# Table of elastic constant C12, elastic constant C44 and Debye temperature for crystals that contain selenium

For 14 crystals that contain selenium, the table gives the elastic constant C12, elastic constant C44 and Debye temperature as calculated with PBEsol in the unnamed code. The mean atomic mass does not come from the calculations. It follows from the formula.

| crystal | C12 (GPa) | mean atomic mass (u) | C44 (GPa) | elastic Debye temperature (K) |
|---|---|---|---|---|
| Hg5Se4S (R3m) | 43 | 135 | 12.4 | 148 |
| Cd6TeSe5 (P3m1) | 45 | 100 | 11.9 | 163 |
| ZnHgTeSe (P3m1) | 37 | 118 | 15.2 | 170 |
| AlCd2AuSe4 (I-42m) | 53 | 96 | 19.1 | 183 |
| Zn5CdTe3Se3 (P3m1) | 41 | 88 | 16.9 | 216 |
| CdSn4Se5 (I4/m) | 40 | 98 | 15.1 | 225 |
| CdSnSeS (R3m) | 51 | 86 | 28.4 | 235 |
| Zn6Te3SeS2 (P31m) | 42 | 77 | 21.6 | 258 |
| AlGaSe3 (R-3) | 63 | 67 | 19.5 | 272 |
| LiAsSe2 (R-3m) | 27 | 60 | 27.5 | 309 |
| MoSe2 (Pa-3) | 60 | 85 | 38.3 | 325 |
| Zn6SeS5 (P-4m2) | 36 | 53 | 46.4 | 339 |
| Sr2Li2SeSF2 (P4mm) | 19 | 42 | 35.7 | 363 |
| Mg8TeSe4S3 (R-3m) | 36 | 46 | 45.4 | 416 |

Of all entries, Mg8TeSe4S3 shows the highest Debye temperature (416 K), while Hg5Se4S shows the lowest Debye temperature (148 K). On the whole, the crystals with the higher mean atomic mass have the lower Debye temperature.

The tendency fails for MoSe2 against AlGaSe3: the mean atomic mass of MoSe2 is higher (85 u versus 67 u), and still its Debye temperature is higher (325 K versus 272 K). On average, the Debye temperature is 204 K for the 5 crystals that contain cadmium and 289 K for the others.